The following table gives calculated bulk modulus, transverse speed of sound and lattice parameter c for 6 crystals of space group P-3m1 that contain fluorine. The calculations used PBE as implemented in GPAW.

```
crystal	bulk modulus (GPa)	transverse speed of sound (km/s)	c (Å)
Tl2SnF6	24	1.035	4.975
K2TiF6	28	2.079	4.771
K2SnF6	25	1.590	4.784
Rb2SnF6	21	1.481	4.955
Cs2SnF6	19	1.347	5.194
TiTl2F6	24	1.020	4.957
```

The transverse speed of sound ranges from 1.020 km/s for TiTl2F6 to 2.079 km/s for K2TiF6. In most pairs of crystals, the one whose transverse speed of sound is higher has the smaller lattice parameter c. One departure from the trend concerns Cs2SnF6 and TiTl2F6. The transverse speed of sound is 1.347 km/s for Cs2SnF6 and 1.020 km/s for TiTl2F6, while the lattice parameter c is 5.194 Å and 4.957 Å respectively, so the lattice parameter c of Cs2SnF6 is larger. In the series K2SnF6 1.590 km/s, Rb2SnF6 1.481 km/s, Cs2SnF6 1.347 km/s, where one element moves down its group of the periodic table, the transverse speed of sound falls at each step.